Table 1 gives calculated values of net spin moment per atom and ionisation energy for 7 single layers. The calculations used HSE06 and were run in VASP 6.6.1. Before these calculations, all structures had been relaxed with PBEsol.

| crystal | net moment per atom (μB) | ionisation energy (eV) |
|---|---|---|
| CoF2 | 1.000 | 8.43 |
| MnCdCl4 | 0.833 | 7.83 |
| MnBi2S4 | 0.714 | 6.23 |
| VCrCl6 | 0.625 | 7.83 |
| CrGaBr6 | 0.375 | 7.70 |
| Na2ReIBr5 | 0.333 | 7.34 |
| CrAgP2Se6 | 0.300 | 6.09 |

The ionisation energy ranges from 6.09 eV for CrAgP2Se6 to 8.43 eV for CoF2. The data show a tendency for the ionisation energy and the net spin moment per atom to move together. A crystal with a higher ionisation energy mostly has a larger net spin moment per atom. One exception concerns CrGaBr6 and MnBi2S4. Of the two, CrGaBr6 has the higher ionisation energy, at 7.70 eV compared with 6.23 eV. Its net spin moment per atom of 0.375 μB is nevertheless smaller than the 0.714 μB found for MnBi2S4.